This memo collects calculated band gap, electron affinity and mean nearest-neighbour distance for 10 films that contain arsenic. The calculations were run with PBE in GPAW 26.7.0.

\begin{tabular}{lrrrrr}
\hline
crystal & crystal structure & film & band gap (eV) & electron affinity (eV) & mean nearest-neighbour distance (Å) \\
\hline
GaAlAs2(11-20) & R3m & 6.1 Å & 0.36 & 4.84 & 2.48 \\
Al3SbAs2(010) & Imm2 & 12.5 Å & 0.63 & 4.23 & 2.51 \\
Ga5Sb4As(100) & Imm2 & 8.7 Å & 0.64 & 3.99 & 2.60 \\
GaIn2SbAs2(11-20) & P3m1 & 8.8 Å & 0.78 & 4.03 & 2.60 \\
AlAs(110) & zinc blende & 18.2 Å & 0.97 & 4.34 & 2.47 \\
Ga2InAs3(11-20) & P3m1 & 8.4 Å & 0.99 & 3.97 & 2.51 \\
GaAs(11-20) & wurtzite & 12.2 Å & 1.00 & 4.02 & 2.47 \\
NaMgAs(001) & P4/nmm & 7.2 Å & 1.04 & 1.98 & 2.90 \\
In5AsP4(100) & Imm2 & 8.5 Å & 1.13 & 4.03 & 2.56 \\
Li2Zn2AsP(11-20) & R3m & 4.1 Å & 1.53 & 2.61 & 2.43 \\
\hline
\end{tabular}

The electron affinity and the band gap mostly move in opposite directions. A crystal with a larger electron affinity usually has a smaller band gap. One exception: In5AsP4(100) has a larger electron affinity than Ga2InAs3(11-20) (4.03 eV against 3.97 eV), while the band gap of In5AsP4(100) is larger (1.13 eV against 0.99 eV). AlAs(110) and Ga5Sb4As(100) likewise go against the tendency. With an electron affinity of 4.34 eV, AlAs(110) is above Ga5Sb4As(100) at 3.99 eV. Even so, the band gap of AlAs(110) is larger: 0.97 eV against 0.64 eV.